### Densities of states near the Fermi level in a set of crystals that contain nickel

The densities of states near the Fermi level shown below were not measured but calculated, with PBEsol in SIESTA 5.4.2, for 16 crystals that contain nickel. The geometry of each crystal was taken from a previous relaxation, which used PBE as its method. We should keep in mind that the mean atomic mass is fixed by the formula and is therefore not a calculated result.

```
crystal      structure  mean atomic mass (u)  DOS within 0.2 eV of the Fermi level (states/eV per atom)
Ni3PtSi2Ge2         Pm                 71.57                                                      0.336
Ni2Cu4Pt           R3m                 80.95                                                      0.678
Hf2AlNi2        P4/mbm                100.27                                                      0.663
Ni2Cu3            Immm                 61.60                                                      0.926
TiNbNi2Si4        P2/m                 46.31                                                      0.550
NiPt4Si5          P3m1                 97.94                                                      0.368
In2Ni3            R-3m                 81.14                                                      0.513
Fe2Ni3Pt3        P-4m2                109.13                                                      0.814
GaNi2As         Pmc2_1                 65.51                                                      0.380
BaNi2As2        I4/mmm                 80.91                                                      0.782
NiPdSi           P-62m                 64.40                                                      0.251
Ni3Se4            C2/m                 70.28                                                      0.585
NiMoP            P-62m                 61.87                                                      0.747
Ga4Ni3Pt            R3                 81.26                                                      0.325
Ni2SiGe         P2_1/m                 54.53                                                      0.288
In3Ni2           P-3m1                 92.37                                                      0.350
```

Reading down the column, we find that the density of states near the Fermi level is highest for Ni2Cu3, at 0.926 states/eV per atom, and lowest for NiPdSi, at 0.251 states/eV per atom. For these crystals, the mean atomic mass varies without any clear link to the density of states near the Fermi level. It can also help to split the table into groups. The 5 crystals that contain silicon have a mean density of states near the Fermi level of 0.359 states/eV per atom, while the rest have a mean of 0.615 states/eV per atom.